Crystals that contain yttrium and their formation energy, Young's modulus and volume per atom

We look at the formation energy, Young's modulus and volume per atom of 14 crystals that contain yttrium. The numbers are calculated, not measured. The method is PBEsol, and the program is Quantum ESPRESSO.

```
crystal     structure  formation energy (eV/atom)  Young's modulus (GPa)  volume per atom (Å³)
K3La2YTe6        C2/m                      -1.425                   41.0                  36.4
LaY3       Cu3Au type                       0.031                   50.2                  31.9
YVSe4        I4_1/amd                      -0.976                   43.4                  26.8
Y2MgS4         spinel                      -1.939                   62.7                  24.1
YAg2Sn        Heusler                      -0.427                   54.7                  20.5
YScP2          P4/mmm                      -1.573                  155.1                  20.1
YScN2           P-4m2                      -1.629                   97.4                  15.9
YGaN2           P-4m2                      -0.910                   91.2                  14.5
YInN2            R-3m                      -0.885                  248.4                  13.4
Y2ScInN4         R-3m                      -1.408                  267.5                  13.1
Y3TiN4          Pm-3m                      -1.726                  342.4                  13.1
YSc2InN4         C2/m                      -1.439                  299.1                  12.3
YSc2AlN4           Cm                      -1.735                  300.2                  11.4
Y2MgB6           R-3m                      -0.432                  318.9                  11.1
```

Look at the volume per atom and the Young's modulus side by side. Where the volume per atom is larger, the Young's modulus is mostly lower. An exception appears with YScP2 and YGaN2. Of the two, YScP2 has the larger volume per atom: 20.1 Å³ versus 14.5 Å³. Its Young's modulus, however, is higher: 155.1 GPa versus 91.2 GPa. The range of the Young's modulus runs from 41.0 GPa for K3La2YTe6 to 342.4 GPa for Y3TiN4.